### Table of estimated Vickers hardness and density: crystals that contain antimony

This page collects calculated values of estimated Vickers hardness and density for 8 crystals that contain antimony. All calculations were carried out in SevenNet with SevenNet-0+D3(BJ).

```
crystal,estimated Vickers hardness (GPa),density (g/cm³)
In5Sb4As (Imm2),1.8,5.61
Al5Sb4As (Imm2),2.9,4.18
AlGa2InSbAs3 (P3m1),2.8,5.10
Al2InSb3 (Imm2),2.2,4.76
AlIn6Sb7 (R3),1.7,5.44
Al3SbAs2 (P3m1),3.4,3.94
Ga4SbAsP2 (Pmm2),3.8,4.98
Al2SbAs (P-4m2),3.3,4.06
```

A higher density usually goes with a lower estimated Vickers hardness in this table. The trend does not hold for Ga4SbAsP2 and Al5Sb4As. Although the density of Ga4SbAsP2 is higher (4.98 g/cm³ compared with 4.18 g/cm³), its estimated Vickers hardness of 3.8 GPa is higher than the 2.9 GPa of Al5Sb4As. Averaged over the 4 crystals that contain indium, the density is 5.23 g/cm³. The remaining crystals average 4.29 g/cm³.